Listed are 14 films with (0001) faces with their mean nearest-neighbour distance, minimum direct gap and electron affinity, all calculated with PBE as implemented in VASP.

\begin{tabular}{lrrrrr}
\hline
crystal & crystal structure & film & mean nearest-neighbour distance (Å) & minimum direct gap (eV) & electron affinity (eV) \\
\hline
SiO2(0001) & P3\_121 & 9.2 Å & 1.599 & 3.6 & 4.8 \\
Rh4Ir2S9(0001) & – & 8 Å, Ir at the surface & 2.281 & 0.4 & 5.1 \\
Tl6TeO6(0001) & R-3 & 7.5 Å & 2.174 & 1.8 & 3.7 \\
AlN(0001) & P6\_3/mmc & 18.8 Å & 1.913 & 3.2 & 1.9 \\
Na3Sb(0001) & P6\_3/mmc & 14.3 Å & 3.120 & 0.5 & 2.3 \\
AlGaO3(0001) & R-3 & 8.9 Å & 1.873 & 3.5 & 3.1 \\
Li3Sb(0001) & P6\_3/mmc & 12.5 Å & 2.676 & 1.5 & 2.3 \\
Mg3Zn2O5(0001) & – & 11 Å, Zn at the surface & 2.034 & 2.1 & 3.8 \\
Al5Ga2N7(0001) & – & 15 Å, Ga at the surface & 1.914 & 2.4 & 2.5 \\
Lu2O3(0001) & P-3m1 & 17.3 Å & 2.221 & 3.9 & 2.7 \\
Al2O3(0001) & R-3c & 13.1 Å & 1.828 & 4.7 & 1.7 \\
Sc2O3(0001) & R-3c & 9.4 Å & 2.039 & 4.2 & 3.9 \\
SrCd2P2(0001) & P-3m1 & 7.3 Å & 2.711 & 0.7 & 3.5 \\
MgSiO3(0001) & R-3 & 9.1 Å & 1.823 & 4.2 & 1.1 \\
\hline
\end{tabular}

As a rule, though not strictly, the minimum direct gap falls as the mean nearest-neighbour distance rises in this table. Compare Lu2O3(0001) with Al5Ga2N7(0001): the mean nearest-neighbour distance is 2.221 Å against 1.914 Å, while the minimum direct gap is 3.9 eV against 2.4 eV, so the minimum direct gap of Lu2O3(0001) is larger despite its larger mean nearest-neighbour distance. Mg3Zn2O5(0001) and Sc2O3(0001) nearly match in mean nearest-neighbour distance, at 2.034 Å and 2.039 Å, while their minimum direct gaps of 2.1 eV and 4.2 eV are well apart.